### Maximum shift of a host atom and defect formation energy for aluminium interstitials

9 aluminium interstitials, each with its maximum shift of a host atom and defect formation energy. The numbers come from my SevenNet-l3i5 calculations in SevenNet.

| crystal | crystal structure | defect | max. shift of a host atom (Å) | defect formation energy (eV) |
|---|---|---|---|---|
| AlF3 | R-3c | Al interstitial, cell of 33 atoms | 0.260 | 19.606 |
| Al3InO6 | R3 | Al interstitial, cell of 41 atoms | 0.505 | 4.844 |
| Hf2Al3 | Fdd2 | Al interstitial, cell of 31 atoms | 0.992 | 3.188 |
| Al4SiO8 | C2/m | Al interstitial, cell of 27 atoms | 1.673 | 2.993 |
| AlAs | zinc blende | Al interstitial, cell of 55 atoms | 0.116 | 2.122 |
| Al2PN | R3m | Al interstitial, cell of 29 atoms | 0.793 | 1.920 |
| EuAl9Co2 | P6/mmm | Al interstitial, cell of 25 atoms | 1.145 | 1.515 |
| AlGaInN3 | P3m1 | Al interstitial, cell of 37 atoms | 1.735 | 1.269 |
| AlGa2Sb2As | Cm | Al interstitial, cell of 37 atoms | 2.600 | 1.048 |

The defect formation energy ranges from 1.048 eV for the Al interstitial in AlGa2Sb2As to 19.606 eV for the Al interstitial in AlF3. A higher defect formation energy tends to go with a smaller maximum shift of a host atom, though not in every case. The Al interstitial in Al3InO6 and the Al interstitial in AlAs go against this. The Al interstitial in Al3InO6 has the higher defect formation energy (4.844 eV against 2.122 eV), yet its maximum shift of a host atom is larger: 0.505 Å against 0.116 Å. I treat the defects as neutral and take the pure elements as the source and sink of atoms.